### Computed band gap, mean nearest-neighbour distance and density of crystals that contain nitrogen

This table gives the band gap, mean nearest-neighbour distance and density of 17 crystals that contain nitrogen. The values come from AM05 calculations run in ABINIT 10.8.3. Unlike the other columns, the mean atomic mass is fixed by the formula.

\begin{tabular}{lrrrrr}
\hline
crystal & structure & mean atomic mass (u) & band gap (eV) & mean nearest-neighbour distance (Å) & density (g/cm³) \\
\hline
Li2CN2 & I4/mmm & 10.8 & 3.8 & 1.5702 & 1.5 \\
BN & NiAs type & 12.4 & 1.6 & 1.7465 & 3.9 \\
BN & wurtzite & 12.4 & 5.0 & 1.5586 & 3.5 \\
BN & zinc blende & 12.4 & 4.3 & 1.5607 & 3.5 \\
BN & WC type & 12.4 & 0.0 & 1.7979 & 3.6 \\
BN & rock salt & 12.4 & 1.4 & 1.7389 & 3.9 \\
ScAlBN3 & P3m1 & 20.8 & 2.7 & 1.7623 & 3.4 \\
Al5GaN6 & R3 & 24.1 & 3.7 & 1.8943 & 3.8 \\
Al2PN & R3m & 24.7 & 0.0 & 2.0258 & 2.8 \\
AlGaBN3 & P3m1 & 24.9 & 2.8 & 1.7331 & 4.5 \\
Al5InN6 & R3 & 27.8 & 2.9 & 1.9114 & 4.1 \\
YAlBN3 & P3m1 & 28.1 & 1.6 & 1.7881 & 4.2 \\
GaAlN2 & P3m1 & 31.2 & 2.8 & 1.9134 & 4.7 \\
AlInBN3 & P3m1 & 32.4 & 1.1 & 1.7579 & 5.1 \\
ZrN & NiAs type & 52.6 & 0.0 & 2.2744 & 7.4 \\
InN & wurtzite & 64.4 & 0.0 & 2.1598 & 6.9 \\
Ca3BiN & Pm-3m & 68.6 & 0.3 & 2.6288 & 5.0 \\
\hline
\end{tabular}

Crystals with a larger band gap mostly have a smaller mean nearest-neighbour distance. This is a tendency, and exceptions occur. Al5GaN6 and BN (rock salt) go against this tendency. Al5GaN6 has the larger band gap of the two (3.7 eV against 1.4 eV). Yet its mean nearest-neighbour distance is larger (1.8943 Å against 1.7389 Å). AM05 usually gives band gaps below the measured values.